## Calculated density, minimum direct gap, lattice parameter c and mean nearest-neighbour distance of crystals of space group I4_1/a

Below are the density, minimum direct gap, lattice parameter c and mean nearest-neighbour distance of 9 crystals of space group I4_1/a, each obtained from an LDA calculation in Quantum ESPRESSO 7.5.

```
crystal   density (g/cm³)  minimum direct gap (eV)   c (Å)  mean nearest-neighbour distance (Å)
CaAu2Se4              7.9                    0.416  12.378                                 2.53
SrAu2Se4              7.8                    0.482  12.501                                 2.55
BaAu2Se4              7.6                    0.534  12.529                                 2.56
SrAu2S4               6.8                    0.954  11.908                                 2.43
CaWO4                 6.5                    3.988  11.007                                 1.89
ZrHfO4                8.6                    4.226  10.194                                 2.06
SrWO4                 6.7                    4.352  11.573                                 1.91
HfGeO4                8.7                    4.465  10.362                                 1.82
BaWO4                 6.7                    4.692  12.318                                 1.94
```

A larger minimum direct gap mostly goes with a smaller mean nearest-neighbour distance in this table. BaAu2Se4 has a larger minimum direct gap than CaAu2Se4 (0.534 eV against 0.416 eV). Its mean nearest-neighbour distance is nevertheless larger: 2.56 Å against 2.53 Å. The same holds for BaWO4 against CaWO4: minimum direct gap 4.692 eV against 3.988 eV, hence larger for BaWO4, while the mean nearest-neighbour distance of BaWO4 (1.94 Å) is larger than the 1.89 Å of CaWO4. BaWO4 has the largest minimum direct gap in the table (4.692 eV), and CaAu2Se4 has the smallest minimum direct gap (0.416 eV). The mean minimum direct gap is 4.345 eV among the 5 crystals that contain oxygen and 0.597 eV among the others. Along CaAu2Se4 0.416 eV, SrAu2Se4 0.482 eV, BaAu2Se4 0.534 eV, one element moves down its group and the minimum direct gap grows each time.